**Films that contain oxygen: ionisation energy and surface energy**

Calculated values, AM05 in SIESTA: ionisation energy and surface energy for 11 films that contain oxygen, one row per crystal.

| crystal | crystal structure | film | ionisation energy (eV) | surface energy (J/m²) |
|---|---|---|---|---|
| RbReO4(001) | I4_1/a | 13.0 Å | 7.310 | 0.1 |
| AgAsO2(001) | C2 | 18.9 Å | 5.041 | 0.3 |
| RbLaO2(11-20) | R-3m | 3.8 Å | 3.017 | 0.6 |
| Ta2O5(010) | Cmmm | 19.7 Å | 5.306 | 0.7 |
| YNbO4(001) | P2/c | 7.9 Å | 6.925 | 1.0 |
| LiTaO3(11-20) | R-3 | 7.9 Å | 6.877 | 1.1 |
| LaLuO3(11-20) | P3m1 | 7.5 Å | 3.920 | 1.1 |
| In2O3(0001) | P3_121 | 4.9 Å | 6.474 | 1.3 |
| HfO2(110) | I4_1/amd | 5.7 Å | 6.621 | 1.5 |
| Ta2ZnO6(001) | P4_2/mnm | 18.3 Å | 6.874 | 2.0 |
| MgZn3O4(010) | Amm2 | 7.8 Å | 5.278 | 3.0 |

I get the lowest surface energy for RbReO4(001) (0.1 J/m²) and the highest surface energy for MgZn3O4(010) (3.0 J/m²). In these crystals the ionisation energy and the surface energy look unrelated. Ta2O5(010) and MgZn3O4(010) have nearly the same ionisation energy (5.306 eV and 5.278 eV), but clearly different surface energies (0.7 J/m² and 3.0 J/m²).